Calculated shear modulus, volume per atom and transverse speed of sound of crystals that contain oxygen

We calculate the shear modulus, volume per atom and transverse speed of sound of 16 crystals that contain oxygen with PET-OMat-S in UPET 0.3.1, and the table below gives the results.

```
crystal            structure  shear modulus (GPa)  volume per atom (Å³)  transverse speed of sound (km/s)
Li2TaAsO6                R-3               112.44                 9.887                              4.28
HfV3O8                  Pmmm               105.06                10.954                              4.26
ReO3               ReO3 type               120.28                13.616                              4.10
TiV2WO8                 C2/m                91.19                11.148                              3.99
Li2MnFeO4                 P2                60.97                 9.464                              3.84
Ba2ScTaO6             P4/mmm                90.84                14.415                              3.64
NbAlPb2O6             P4/mmm                94.87                12.670                              3.39
MgMnO2                    Cm                36.67                13.245                              3.24
PbZrO3      cubic perovskite                77.78                14.677                              3.15
TaGaO4                  C2/m                63.13                12.890                              3.06
AlIn2Cu3O6              C2/m                54.09                12.768                              3.03
Ta3WO8                  Pmmm                79.04                12.234                              2.86
ZrHfO4                 I-4m2                51.04                14.365                              2.82
KTaSO2                  P4mm                38.86                18.911                              2.79
PbO2                    Pbcn                39.12                14.393                              2.06
CuO                 wurtzite                19.86                11.534                              1.86
```

ReO3 has the highest shear modulus in the table, 120.28 GPa, and CuO has the lowest shear modulus, 19.86 GPa. We see transverse speed of sound and shear modulus move together in most rows: a crystal with a higher transverse speed of sound usually has a higher shear modulus. The tendency does not hold for MgMnO2 and Ta3WO8. Although MgMnO2 has the higher transverse speed of sound of the two, 3.24 km/s against 2.86 km/s, its shear modulus of 36.67 GPa is lower than the 79.04 GPa of Ta3WO8.